For 11 crystals of space group Cm that contain oxygen, volume per atom, formation energy and net spin moment per atom were calculated with PBE+U, using VASP. The table gives the results. Not all of these crystals need be possible to make, and such calculations do not settle it. Some exist only on paper.

| crystal | volume per atom (Å³) | formation energy (eV/atom) | net moment per atom (μB) |
|---|---|---|---|
| Rb3Ti7VO17 | 13.57 | −3.215 | 0.1 |
| NaTi3FeO8 | 11.49 | −3.008 | 0.0 |
| Sr5V2CrO10 | 14.55 | −2.851 | 0.0 |
| Li4Ti5Fe3O16 | 10.57 | −2.804 | 0.1 |
| Mg3V8MnO16 | 11.33 | −2.654 | 0.2 |
| YMgCr3O8 | 11.94 | −2.588 | 0.5 |
| Mn3Al2O6 | 11.54 | −2.525 | 0.0 |
| KCrSn3O8 | 13.70 | −2.156 | 0.2 |
| TiCo4GeO8 | 10.77 | −1.965 | 0.9 |
| Mn2FeSO7 | 12.65 | −1.826 | 1.3 |
| Rb6FeNiO5 | 23.23 | −1.336 | 0.2 |

No clear link between volume per atom and formation energy appears here. The volume per atom of Li4Ti5Fe3O16 (10.57 Å³) hardly differs from that of TiCo4GeO8 (10.77 Å³). Their formation energy, at −2.804 eV/atom and −1.965 eV/atom, differs a good deal. The volume per atom ranges from 10.57 Å³ for Li4Ti5Fe3O16 to 23.23 Å³ for Rb6FeNiO5.